Band gap and lattice parameter a of crystals of space group P312

For 11 crystals of space group P312, the band gap and lattice parameter a were calculated at the r2SCAN level in GPAW 26.7.0. The results are tabulated below.

```
crystal    band gap (eV)  a (Å)
NbAl10W             0.00  4.914
CdMoSiO6            2.13  4.928
Al7Pt3WMo           0.00  4.948
HfCdMoO6            2.48  5.288
Ta6CN2              0.00  5.328
HfGeO4              5.02  6.011
SrGeTeS6            0.42  6.269
KLiMnCl6            1.75  6.307
SrGeTeSe6           0.00  6.636
KMnAgCl6            0.60  6.694
KNaMnCl6            1.74  6.711
```

The lattice parameter a ranged from 4.914 Å for NbAl10W to 6.711 Å for KNaMnCl6. Sorting the entries by lattice parameter a did not bring any order into the band gap. The results said nothing about whether all of these crystals could be made. Several were purely hypothetical.